For 14 crystals that contain silicon, the density of states near the Fermi level and density of states at the Fermi level were calculated with PBE using GPAW 26.7.0, and the results are collected in the table below. The mean atomic mass in the table is not a calculated result but follows directly from the chemical formula.

| crystal | structure | DOS within 0.2 eV of the Fermi level (states/eV per atom) | mean atomic mass (u) | DOS at the Fermi level (states/eV per atom) |
|---|---|---|---|---|
| MoSi2 | I4/mmm | 0.09 | 50.7 | 0.08 |
| Si3C | P-4m2 | 0.12 | 24.1 | 0.10 |
| PtIrSi2 | Pmn2_1 | 0.14 | 110.9 | 0.13 |
| WSiGe | I4mm | 0.18 | 94.9 | 0.14 |
| Si2C | C2/m | 0.19 | 22.7 | 0.20 |
| Si2GeC | P6_3mc | 0.20 | 35.2 | 0.20 |
| NiPtSi2 | Pmc2_1 | 0.25 | 77.5 | 0.25 |
| ZrSiGe2 | P3m1 | 0.41 | 66.1 | 0.26 |
| TiSi | rock salt | 0.30 | 38.0 | 0.28 |
| NiSi2 | fluorite | 0.30 | 38.3 | 0.31 |
| ZrSi2 | Fddd | 0.33 | 49.1 | 0.34 |
| TaSiC2 | P6_3mc | 0.35 | 58.3 | 0.37 |
| CoIrSi2 | Pmn2_1 | 0.42 | 76.8 | 0.44 |
| Ta2SiGe | Pmmm | 0.43 | 115.7 | 0.44 |

Sorting the table by density of states at the Fermi level shows the density of states near the Fermi level generally increasing as well, with some exceptions. For NiSi2 and ZrSiGe2 the pattern is reversed: NiSi2 has the higher density of states at the Fermi level (0.31 states/eV per atom vs 0.26 states/eV per atom) but the lower density of states near the Fermi level (0.30 states/eV per atom vs 0.41 states/eV per atom).